In this section I turn to 12 crystals of space group F-43m. Their density, mean nearest-neighbour distance and maximum atomic spin moment, as listed below, come from calculations with PBE that I carried out in SIESTA. The mean atomic mass is derived from the formula of each crystal and not from the calculations. Whether all of these crystals can be synthesised is not something these calculations reveal, and some of them exist only on paper.

| crystal | density (g/cm³) | mean nearest-neighbour distance (Å) | mean atomic mass (u) | max. spin moment of an atom (μB) |
|---|---|---|---|---|
| Cr4CdFeS8 | 3.980 | 2.3914 | 45.19 | 3.36 |
| SrNbCrPbO6 | 7.025 | 2.1533 | 53.57 | 2.58 |
| CaNbCrPbO6 | 6.520 | 2.1378 | 48.82 | 2.56 |
| MnCoNiSn | 8.666 | 2.6269 | 72.82 | 3.49 |
| CsRbMnF6 | 3.717 | 2.1294 | 43.03 | 2.70 |
| CsNaMnH6 | 2.389 | 1.9558 | 24.10 | 2.86 |
| Mn2NiSi | 7.117 | 2.4607 | 49.16 | 2.75 |
| MnCoNiPb | 10.595 | 2.6838 | 94.94 | 3.61 |
| BaNbCrPbO6 | 7.443 | 2.1798 | 58.54 | 2.61 |
| MnCoIrSi | 10.976 | 2.5416 | 83.54 | 3.24 |
| ZnCr4FeS8 | 3.837 | 2.3639 | 41.83 | 3.32 |
| MnCoNiGe | 8.345 | 2.5117 | 61.30 | 3.31 |

Looking down the table, I see that the crystals with a larger mean nearest-neighbour distance mostly show a higher density too. Consider Cr4CdFeS8 and SrNbCrPbO6. The mean nearest-neighbour distance is 2.3914 Å for Cr4CdFeS8 and 2.1533 Å for SrNbCrPbO6, so Cr4CdFeS8 has the larger mean nearest-neighbour distance. Its density, however, is lower: 3.980 g/cm³, as against 7.025 g/cm³.